## Crystals that contain silicon: calculated density and transverse speed of sound

Listed below are 8 crystals that contain silicon together with their density and transverse speed of sound. These values were obtained from r2SCAN calculations in the unnamed code.

\begin{tabular}{lrrr}
\hline
crystal & structure & density (g/cm³) & transverse speed of sound (km/s) \\
\hline
Ag2HgSiTe4 & I-42m & 6.3 & 1.52 \\
Cu2HgSiTeSeS2 & Cm & 5.9 & 2.04 \\
SiSn7 & P3m1 & 5.4 & 2.25 \\
Ca3SiS & Imma & 2.1 & 2.92 \\
Si2Ge3Sn & P3m1 & 4.6 & 3.34 \\
Mg2SiSnO6 & R3 & 4.9 & 4.60 \\
Si3GeO8 & P2/m & 4.8 & 6.47 \\
SiC7 & P3m1 & 3.4 & 10.20 \\
\hline
\end{tabular}

In general, crystals with a higher density have a lower transverse speed of sound, although the relation is not strict. This does not hold for Si3GeO8 and Ca3SiS. The density is 4.8 g/cm³ for Si3GeO8 and 2.1 g/cm³ for Ca3SiS, whereas the transverse speed of sound is 6.47 km/s for Si3GeO8 and 2.92 km/s for Ca3SiS, so that the transverse speed of sound of Si3GeO8 is higher. The density ranges from 2.1 g/cm³ for Ca3SiS to 6.3 g/cm³ for Ag2HgSiTe4.